### Crystals of space group R-3m: calculated maximum zone-centre phonon frequency without LO shift, mean nearest-neighbour distance and minimum optical phonon frequency

This table lists 11 crystals of space group R-3m together with their maximum zone-centre phonon frequency without LO shift, mean nearest-neighbour distance and minimum optical phonon frequency, each computed with r2SCAN+rVV10 as implemented in VASP.

| crystal | max. phonon at Γ, no LO shift (cm⁻¹) | mean nearest-neighbour distance (Å) | min. optical phonon at Γ (cm⁻¹) |
|---|---|---|---|
| TaS2 | 381.08 | 2.47 | 221.0 |
| NiCl2 | 276.70 | 2.39 | 176.8 |
| Ca2N | 422.56 | 2.42 | 175.3 |
| HfNCl | 642.68 | 2.31 | 110.2 |
| NiBr2 | 223.41 | 2.54 | 107.8 |
| Sc2Se3 | 297.39 | 2.65 | 68.2 |
| Sb2TeSe2 | 196.15 | 2.88 | 52.0 |
| Sb2Te3 | 173.27 | 3.04 | 47.7 |
| Bi2S3 | 269.34 | 2.78 | 41.3 |
| Bi2Te2S | 202.40 | 3.02 | 36.6 |
| GeBi2Te4 | 152.45 | 3.03 | 29.4 |

A higher maximum zone-centre phonon frequency without LO shift is, for the most part, accompanied by a smaller mean nearest-neighbour distance. One exception is TaS2 relative to NiCl2. The maximum zone-centre phonon frequency without LO shift is 381.08 cm⁻¹ for TaS2 and 276.70 cm⁻¹ for NiCl2, but the mean nearest-neighbour distance of TaS2, 2.47 Å, is larger than the 2.39 Å of NiCl2.